The table lists the volume per atom, transverse speed of sound, elastic constant C11 and elastic constant C44 of 9 crystals that contain lanthanum, calculated with MACE-MPA-0 in MACE.

```
crystal             volume per atom (Å³)  transverse speed of sound (km/s)  C11 (GPa)  C44 (GPa)
LaInRh2Sn (I4mm)                    22.9                             1.241      74.26       11.5
LaNbSiGeO8 (I-4m2)                  12.8                             2.712     222.24       14.8
LaIn2BO6 (R32)                      13.1                             1.727     144.40       16.0
La2TiPbO6 (R-3)                     15.3                             2.399     216.71       30.3
LaRuBi2O6 (R3)                      15.4                             1.446     121.16       31.6
La3Sn (Cu3Au type)                  32.1                             1.840      57.34       33.3
LaLuScAlO6 (R3)                     12.9                             3.169     262.12       44.0
La4ZrHf2O12 (R-3)                   13.9                             3.072     287.49       72.2
LaYSc2O6 (P-3m1)                    14.5                             3.614     217.41       78.7
```

LaYSc2O6 has the highest elastic constant C44 in the table, 78.7 GPa, and LaInRh2Sn the lowest, 11.5 GPa. Crystals with a higher elastic constant C44 mostly have a higher transverse speed of sound as well. The tendency does not hold for LaRuBi2O6 and LaNbSiGeO8. Although LaRuBi2O6 has the higher elastic constant C44, 31.6 GPa against 14.8 GPa, its transverse speed of sound of 1.446 km/s is lower than the 2.712 km/s of LaNbSiGeO8.